**Computed values of minimum direct gaps for crystals of space group R3 that contain nitrogen**

The table lists the minimum direct gaps of 6 crystals of space group R3 that contain nitrogen, as calculated with RPBE in GPAW 26.7.0. The crystal structures had been relaxed with PBE before these calculations. The mean atomic mass is not a result of the calculations, but follows directly from the formula.

<table>
<tr><th>crystal</th><th>minimum direct gap (eV)</th><th>mean atomic mass (u)</th></tr>
<tr><td>Hf3Ge3N8</td><td>1.337</td><td>61.8</td></tr>
<tr><td>Zr3Si3N8</td><td>2.485</td><td>33.6</td></tr>
<tr><td>Hf3Si3N8</td><td>2.829</td><td>52.3</td></tr>
<tr><td>Zr3Ge3N8</td><td>1.340</td><td>43.1</td></tr>
<tr><td>Si3Ge3N8</td><td>2.979</td><td>29.6</td></tr>
<tr><td>Zr3Sn3N8</td><td>1.148</td><td>53.0</td></tr>
</table>

- Among these crystals, the minimum direct gap of Si3Ge3N8 is the largest, at 2.979 eV. That of Zr3Sn3N8 is the smallest, at 1.148 eV.
- As a general tendency, the minimum direct gap is smaller where the mean atomic mass is higher.
- One exception concerns Hf3Ge3N8 and Zr3Sn3N8. The mean atomic mass is higher for Hf3Ge3N8 (61.8 u) than for Zr3Sn3N8 (53.0 u), while the minimum direct gap of Hf3Ge3N8, at 1.337 eV, is larger than that of Zr3Sn3N8, at 1.148 eV.
- For Zr3Si3N8 2.485 eV, Zr3Ge3N8 1.340 eV, Zr3Sn3N8 1.148 eV, where one element is replaced by the next one down its group, the minimum direct gap decreases at each step.